The following 10 crystals that contain antimony were calculated with vdW-DF3-opt2. The program was Quantum ESPRESSO 7.5. The table shows their formation energy and density.

\begin{tabular}{lrrr}
\hline
crystal & structure & formation energy (eV/atom) & density (g/cm³) \\
\hline
ZnSiSbAs & I2\_12\_12\_1 & -0.026 & 4.888 \\
InSb & wurtzite & -0.064 & 5.538 \\
Al3B3Sb2PN3 & P31m & -0.453 & 4.422 \\
Al3Ga2InSb6 & P3m1 & -0.123 & 4.859 \\
AlGaSbP & P3m1 & -0.279 & 4.212 \\
BaCaLi2Sb2 & P-3m1 & -1.008 & 4.404 \\
Ga2In4Sb3As3 & P3m1 & -0.114 & 5.444 \\
ZnSiSbP & I2\_12\_12\_1 & -0.060 & 4.444 \\
Al3B3SbP2N3 & P31m & -0.656 & 3.774 \\
ZnSiBiSb & I2\_12\_12\_1 & 0.150 & 6.050 \\
\hline
\end{tabular}

Of all entries, ZnSiBiSb has the highest density (6.050 g/cm³). At the other end stands Al3B3SbP2N3, with 3.774 g/cm³. The density and the formation energy tend to rise together. Where the density is higher, the formation energy is mostly higher too. InSb is an exception. Its density is higher than that of ZnSiSbAs (5.538 g/cm³ against 4.888 g/cm³). Yet its formation energy, -0.064 eV/atom, is lower than that of ZnSiSbAs, -0.026 eV/atom. Compare BaCaLi2Sb2 and ZnSiSbP. Their density is nearly the same, 4.404 g/cm³ and 4.444 g/cm³. Their formation energy, however, differs clearly: -1.008 eV/atom and -0.060 eV/atom. Of the crystals listed, 4 contain phosphorus. Their mean density is 4.213 g/cm³. The mean for the remainder is 5.197 g/cm³.